### Point defects in crystals that contain arsenic and their calculated distance to the site's neighbours and change in volume per atom

Let's start with the table. It holds the distance to the site's neighbours and change in volume per atom of 12 point defects in crystals that contain arsenic, all computed with PET-OMat-S+D3(BJ) in UPET.

\begin{tabular}{lrrrr}
\hline
crystal & crystal structure & defect & mean distance to neighbours (Å) & change in volume (\%) \\
\hline
Ga3AlAs4 & P3m1 & C-doped, cell of 32 atoms & 2.0575 & -3.727 \\
RbKAs2F12 & P-1 & Si-doped, cell of 32 atoms & 1.7103 & -1.202 \\
BAs & I-4m2 & 12.5\% C, −0.8\% biaxial strain in the (001) plane & 2.0721 & -0.723 \\
GaAs & zinc blende & Si-doped, cell of 32 atoms & 2.4002 & -0.271 \\
SbAsF6 & Pm & Si-doped, cell of 32 atoms & 1.6199 & -0.003 \\
Al2SbAs & R3m & Zn-doped, +1.5\% biaxial strain in the (0001) plane, cell of 28 atoms & 2.5524 & 0.088 \\
AlGa2As3 & Imm2 & Se-doped, −1\% biaxial strain in the (001) plane, cell of 30 atoms & 2.5460 & 0.324 \\
Ga3InAs4 & Amm2 & Sn-doped, cell of 32 atoms & 2.6087 & 0.339 \\
Ga7As2P5 & R3m & Si-doped, cell of 42 atoms & 2.3666 & 0.536 \\
TaNbAsP & Pc & Hf-doped, cell of 32 atoms & 2.5959 & 0.644 \\
GaInSbAs & R3m & 25\% Sn & 2.6999 & 2.939 \\
Li4Zn4As3P & P-43m & Te-doped, cell of 24 atoms & 2.7163 & 4.184 \\
\hline
\end{tabular}

- The change in volume per atom and the distance to the site's neighbours mostly go up together here. Where the change in volume per atom is larger, the distance to the site's neighbours is usually larger too.
- One pair that breaks the pattern is Si-doped Ga7As2P5 and Zn-doped Al2SbAs. The change in volume per atom of Si-doped Ga7As2P5 is 0.536 % and that of Zn-doped Al2SbAs is 0.088 %, yet the distance to the site's neighbours of Si-doped Ga7As2P5, 2.3666 Å, is smaller than the 2.5524 Å of Zn-doped Al2SbAs.
- If you scan the change in volume per atom column, the top value belongs to Te-doped Li4Zn4As3P with 4.184 % and the bottom value to C-doped Ga3AlAs4 with -3.727 %.